For this report, 10 point defects in crystals that contain sulfur were studied. Their change in volume per atom and distance to the site's neighbours, as calculated with r2SCAN in the unnamed code, are shown in the table.

```
crystal    crystal structure                                                              defect  change in volume (%)  mean distance to neighbours (Å)
MnS                     R-3m                                          Br-doped, cell of 28 atoms                   1.1                           2.8093
ReMoTe2S2               Imm2                                                             12.5% N                  -0.8                           1.9963
TiS                NiAs type                                          Sn-doped, cell of 36 atoms                   3.8                           2.6504
PdS                   P4_2/m                                          Cu-doped, cell of 32 atoms                  -0.3                           2.3268
Cd4SeS3                 P3m1                                                               25% P                  -0.8                           2.5185
CdS                 wurtzite                                          Te-doped, cell of 48 atoms                   1.5                           2.8542
HgS              zinc blende                                                            6.25% Cl                   1.9                           2.9040
Mg2AlAgS4              I-42m                                          Na-doped, cell of 40 atoms                   1.1                           2.6530
Lu4S5O                    C2                                                              20% As                   2.6                           2.8651
Cd2SO                   Cmmm  P-doped, +0.5% biaxial strain in the (110) plane, cell of 32 atoms                   0.0                           2.5424
```

When the crystals are compared, those with a larger distance to the site's neighbours usually also show a larger change in volume per atom, though there may be exceptions. Te-doped CdS departs from this tendency: its distance to the site's neighbours is larger than that of Sn-doped TiS (2.8542 Å against 2.6504 Å), yet its change in volume per atom is smaller (1.5 % against 3.8 %).